## Films that contain silicon compared by ionisation energy, electron affinity and band gap

Listed here are 9 films that contain silicon with their ionisation energy, electron affinity and band gap, all calculated at the PBE level using CP2K 2026.2. The crystal structures had been relaxed beforehand with PBEsol.

```
crystal         crystal structure                    film  ionisation energy (eV)  electron affinity (eV)  band gap (eV)
Ti2SiO3(11-20)                  –  8 Å, Si at the surface                    4.30                   3.927            0.4
Si3GeC2(100)                 Imm2                   9.4 Å                    5.40                   4.799            0.6
Mg2Si(111)           antifluorite                  18.3 Å                    3.23                   2.618            0.6
TiSiO4(100)                  Cmmm                   9.4 Å                    7.45                   6.699            0.8
SiGe3(11-20)                 P3m1        11.8 Å, H-capped                    4.46                   3.516            0.9
Si3Ge(110)                 Pmn2_1        10.4 Å, H-capped                    4.93                   3.538            1.4
SiGeO4(010)                P2_1/c                   4.3 Å                    8.78                   5.606            3.2
SiO2(001)                P4_32_12                   8.8 Å                    8.13                   4.561            3.6
HfSiO4(110)              I4_1/amd                   7.0 Å                    7.87                   3.612            4.3
```

On the whole, the ionisation energy is higher where the band gap is larger. The tendency does not hold for SiGe3(11-20) against Si3GeC2(100): the band gap is larger for SiGe3(11-20) (0.9 eV against 0.6 eV), whereas its ionisation energy is lower (4.46 eV against 5.40 eV).

The 5 crystals that contain oxygen have a mean band gap of 2.5 eV, against 0.9 eV for the rest. The largest band gap belongs to HfSiO4(110) (4.3 eV), the smallest band gap to Ti2SiO3(11-20) (0.4 eV).